## Data on density of states near the Fermi level and work function for films with (010) faces

Listed below are 12 films with (010) faces with their density of states near the Fermi level and work function, all calculated with PBEsol in VASP. Relaxation of the structures had been done with PBE ahead of these runs.

| crystal | crystal structure | film | DOS within 0.2 eV of the Fermi level (states/eV per atom) | work function (eV) |
|---|---|---|---|---|
| CoAgAs4(010) | P2_1/c | 12.0 Å | 0.38 | 4.753 |
| TiAl2(010) | Cmmm | 6.1 Å | 0.45 | 4.312 |
| Pd2SiGe(010) | Pmn2_1 | 11.6 Å | 0.47 | 4.727 |
| CoNiSiGe(010) | Pmc2_1 | 5.9 Å | 0.54 | 4.362 |
| CoTe2(010) | Pnnm | 12.6 Å | 0.55 | 4.826 |
| WP2(010) | Cmc2_1 | 5.6 Å | 0.81 | 5.053 |
| TaW(010) | Cmmm | 13.9 Å | 0.86 | 4.876 |
| TaNbAsP(010) | Imm2 | 5.1 Å | 1.00 | 4.499 |
| NbW2Mo(010) | Imm2 | 6.8 Å | 1.00 | 4.808 |
| Fe3CoNiPd(010) | Amm2 | 7.4 Å | 1.09 | 4.645 |
| TiVCo2Si2(010) | P2_1/m | 7.3 Å | 1.21 | 4.624 |
| CoNiCu(010) | Imm2 | 9.0 Å | 1.28 | 4.878 |

At 5.053 eV, the work function of WP2(010) is the largest listed. TiAl2(010) sits at the other end with 4.312 eV. Sorted by density of states near the Fermi level, the crystals fall in no recognizable order of work function. Splitting the table, the 3 crystals that contain tungsten average 4.912 eV in work function, while the others average 4.625 eV.